**Calculated electron affinity, mean nearest-neighbour distance, surface energy and band gap of films with (110) faces**

The electron affinity, mean nearest-neighbour distance, surface energy and band gap in this table belong to 13 films with (110) faces and result from calculations with LDA in VASP 6.6.1.

```
crystal        crystal structure    film  electron affinity (eV)  mean nearest-neighbour distance (Å)  surface energy (J/m²)  band gap (eV)
ScAlN2(110)               P4/mmm   6.4 Å                     2.6                                 2.05                  1.324            1.3
ZrHfO4(110)               I4_1/a   5.3 Å                     2.6                                 2.05                  2.013            2.8
SiO2(110)                 C222_1   4.3 Å                     3.1                                 1.62                  0.685            5.5
CaTe(110)              rock salt   6.7 Å                     3.3                                 3.06                  0.825            0.8
PbSe(110)              rock salt   8.7 Å                     3.9                                 2.83                  0.446            0.9
ScInN2(110)               P4/mmm  11.3 Å                     3.9                                 2.21                  1.167            0.2
HfO2(110)                 rutile   6.8 Å                     3.9                                 1.97                  1.114            3.9
ZnSe(110)            zinc blende   5.9 Å                     4.0                                 2.37                  0.554            1.8
CdTe(110)            zinc blende   9.1 Å                     4.0                                 2.74                  0.347            1.4
GaN(110)             zinc blende   9.5 Å                     4.4                                 1.89                  2.177            1.7
AlAs(110)            zinc blende  12.2 Å                     4.6                                 2.43                  0.905            0.9
Sb4Te5Se(110)               C2/m  14.2 Å                     4.8                                 2.85                  0.447            0.1
TiO2(110)               P4_2/mnm   6.4 Å                     5.5                                 1.84                  0.653            2.3
```

As the band gap rises, the mean nearest-neighbour distance tends to fall. CdTe(110) does not fit this tendency: its band gap is larger than that of ScInN2(110) (1.4 eV against 0.2 eV), yet its mean nearest-neighbour distance is larger, 2.74 Å against 2.21 Å.